For 18 point defects in crystals that contain palladium, the change in volume per atom and substitution energy were calculated with HSE06, using the unnamed code. The values are given in the table below.

| crystal | crystal structure | defect | change in volume (%) | substitution energy (eV) |
|---|---|---|---|---|
| Pd | fcc | W-doped, cell of 27 atoms | -0.086 | -2.07 |
| BaLa2PdO5 | P4/mbm | Fe-doped, cell of 36 atoms | 0.027 | -1.34 |
| AlPd | CsCl type | Pt-doped, cell of 32 atoms | 0.052 | -0.22 |
| In3Pd2 | P-3m1 | Pt-doped, cell of 30 atoms | 0.010 | -0.02 |
| CaNbPd6 | P4/mmm | Mg-doped, cell of 32 atoms | -1.407 | -0.01 |
| Mg2Pd3Si | R-3m | Al-doped, cell of 24 atoms | 0.826 | 0.06 |
| PdSe2 | Pa-3 | Ni-doped, cell of 24 atoms | -1.875 | 0.29 |
| V3Pd | Pm-3n | Mo-doped, cell of 32 atoms | 0.493 | 0.37 |
| Ti2PdPt9 | P4/mmm | Cu-doped, cell of 24 atoms | -0.672 | 0.45 |
| BaZnPdSb2 | P4/nmm | Pb-doped, cell of 30 atoms | 0.387 | 0.46 |
| NiPdGe | P4/nmm | As-doped, cell of 24 atoms | 0.365 | 0.50 |
| MgPd2Pt5 | I4/mmm | Ni-doped, cell of 32 atoms | -0.753 | 0.52 |
| Pd9Sn2Bi | P4/mmm | Zn-doped, cell of 24 atoms | -1.353 | 0.55 |
| ZrPdAs | P-62m | Ti-doped, cell of 27 atoms | -0.895 | 0.72 |
| Cu4Pd | C2/m | Ni-doped, cell of 30 atoms | -1.321 | 0.90 |
| ScPd6Sb | P4/mmm | As-doped, cell of 32 atoms | -0.815 | 1.12 |
| Mg4Pd3 | R-3 | Li-doped, cell of 28 atoms | 1.093 | 1.39 |
| TaPd3 | I4/mmm | Ag-doped, cell of 36 atoms | 0.423 | 1.44 |

Of the crystals listed, Li-doped Mg4Pd3 has the largest change in volume per atom, at 1.093 %, and Ni-doped PdSe2 the smallest, at -1.875 %. The values of the substitution energy and of the change in volume per atom show no evident relation to each other in this table.